Calculated minimum optical phonon frequency and volume per atom of crystals of four elements

The following table summarises calculated minimum optical phonon frequency and volume per atom for 16 crystals of four elements, obtained with PET-OMat-S+D3(BJ) in UPET 0.3.1. Of the quantities in the table, the mean atomic mass is the one that follows from the formula rather than from a calculation.

```
crystal	min. optical phonon at Γ (cm⁻¹)	volume per atom (Å³)	mean atomic mass (u)
W2MoSeS5 (Cm)	105	17.955	78
Cd3Hg3Te4S2 (Pm)	11	31.689	126
CsTlICl (P4mm)	18	45.361	125
SiSnSe2S2 (Pm)	92	22.253	61
WMoTeSe3 (P3m1)	25	20.943	107
Ba2TiSnO6 (Fm-3m)	122	13.627	54
BeCdTeSe (Pmm2)	62	24.827	82
Ag2BiAsS4 (C2/m)	-147	19.912	78
AlGaB2N4 (Cm)	188	8.289	22
Ga4InSbAs4 (R3m)	32	25.244	82
TaNb2AsO10 (Amm2)	54	16.229	43
W3MoTe2Se6 (Pmm2)	22	21.153	115
Cs6ZnSnSe6 (Cm)	27	40.254	104
AlB5AsN5 (Cm)	36	12.472	19
ZrSnN2Cl2 (C2/m)	52	17.460	51
In4Bi2Te8Se (Cm)	19	30.699	132
```

- Of the crystals listed, AlGaB2N4 has the highest minimum optical phonon frequency (188 cm⁻¹), while the lowest minimum optical phonon frequency belongs to Ag2BiAsS4 (-147 cm⁻¹).
- On the whole, the mean atomic mass runs against the minimum optical phonon frequency, with crystals of higher minimum optical phonon frequency mostly showing a lower mean atomic mass.
- Comparing W2MoSeS5 with AlB5AsN5 shows a departure from the tendency: W2MoSeS5 has the higher minimum optical phonon frequency (105 cm⁻¹ versus 36 cm⁻¹) but the higher mean atomic mass (78 u versus 19 u).
- A further exception is found in WMoTeSe3 and Ag2BiAsS4. With 25 cm⁻¹, WMoTeSe3 has a higher minimum optical phonon frequency than Ag2BiAsS4, which has -147 cm⁻¹, but the mean atomic mass of WMoTeSe3, 107 u, is higher than the 78 u of Ag2BiAsS4.

Where the table gives a phonon frequency below zero, this is an imaginary frequency rather than a real one. It tells us that the structure, as given, is not stable. Whether all of these crystals can be made is not something calculations of this kind can show, and some exist only on paper.